**Results for crystals that contain silicon: volume per atom and density**

Below, the volume per atom and density are listed for 9 crystals that contain silicon. These values were obtained from calculations with PBE in the unnamed plane-wave code. No calculation was needed for the mean atomic mass, since it follows from the formula. With PBE, volumes are usually slightly overestimated compared with measurement, which makes the densities slightly too low.

```
crystal  structure  mean atomic mass (u)  volume per atom (Å³)  density (g/cm³)
SiO2         Pn-3m                    20                  9.20             3.62
SiSn5        P-62m                   104                 25.93             6.64
Nb2SiO3         Pc                    44                 12.56             5.77
OsSi     CsCl type                   109                 12.98            13.96
SiGe2N2     P4/mbm                    40                 14.40             4.64
Ba3Si2       P-3m1                    94                 38.57             4.03
Si3N2        Pm-3m                    22                 13.28             2.81
Rb3Si2      P6/mmm                    63                 43.77             2.37
CoSi2        P-3m1                    38                 16.10             3.96
```

The mean atomic mass and the density broadly rise together: the crystals with a higher mean atomic mass mostly have a higher density. Against this tendency, Rb3Si2 has a higher mean atomic mass than CoSi2 (63 u against 38 u) and still a lower density (2.37 g/cm³ against 3.96 g/cm³). The lower density of Rb3Si2 compared with CoSi2 is explained by the volume per atom, which is 43.77 Å³ for Rb3Si2 and 16.10 Å³ for CoSi2. Since density is mean atomic mass over volume per atom, this more than makes up for the heavier atoms of Rb3Si2. Of all crystals listed, OsSi has the highest density, at 13.96 g/cm³, and Rb3Si2 the lowest, at 2.37 g/cm³.